For 15 crystals that contain zinc, we calculated the band gap and volume per atom with PBE, using VASP. The results are collected in the table.

<table>
<tr><th>crystal</th><th>structure</th><th>band gap (eV)</th><th>volume per atom (Å³)</th></tr>
<tr><td>ZnBeO2</td><td>Cm</td><td>2.6</td><td>9.367</td></tr>
<tr><td>ZnPb5Se2S4</td><td>C2/m</td><td>1.1</td><td>27.499</td></tr>
<tr><td>Zn5TeSe2S2</td><td>I-4m2</td><td>1.0</td><td>23.270</td></tr>
<tr><td>MgZn5O6</td><td>P3m1</td><td>1.0</td><td>12.368</td></tr>
<tr><td>MgZn3CdSe5</td><td>R3m</td><td>0.9</td><td>25.479</td></tr>
<tr><td>ZnCdSe2</td><td>P6_3mc</td><td>0.6</td><td>26.688</td></tr>
<tr><td>Mg2ZnHgTe4</td><td>R3m</td><td>0.6</td><td>33.785</td></tr>
<tr><td>Li2ZnGe</td><td>F-43m</td><td>0.0</td><td>14.653</td></tr>
<tr><td>ZnCdSn2O4</td><td>P4/mmm</td><td>0.0</td><td>14.509</td></tr>
<tr><td>ZnGaAuAs2</td><td>P2/m</td><td>0.0</td><td>20.713</td></tr>
<tr><td>ZrZn2AuPd4</td><td>R-3m</td><td>0.0</td><td>16.210</td></tr>
<tr><td>Zn3Pt3Sn2</td><td>Pmm2</td><td>0.0</td><td>17.887</td></tr>
<tr><td>Zn4CuO5</td><td>I-4m2</td><td>0.0</td><td>12.287</td></tr>
<tr><td>ScZn2AuPd4</td><td>R-3m</td><td>0.0</td><td>15.915</td></tr>
<tr><td>Mg4ZnPd</td><td>C2/m</td><td>0.0</td><td>18.694</td></tr>
</table>

With 33.785 Å³, the volume per atom of Mg2ZnHgTe4 is the largest in this table. The volume per atom of ZnBeO2, 9.367 Å³, is the smallest. In this table, the volume per atom and the band gap show no clear relation. Averaged over the 4 crystals that contain oxygen, the volume per atom comes to 12.133 Å³. The other crystals average 21.890 Å³. The volumes here come from PBE, which usually places them slightly above measured values. The densities are therefore slightly too low.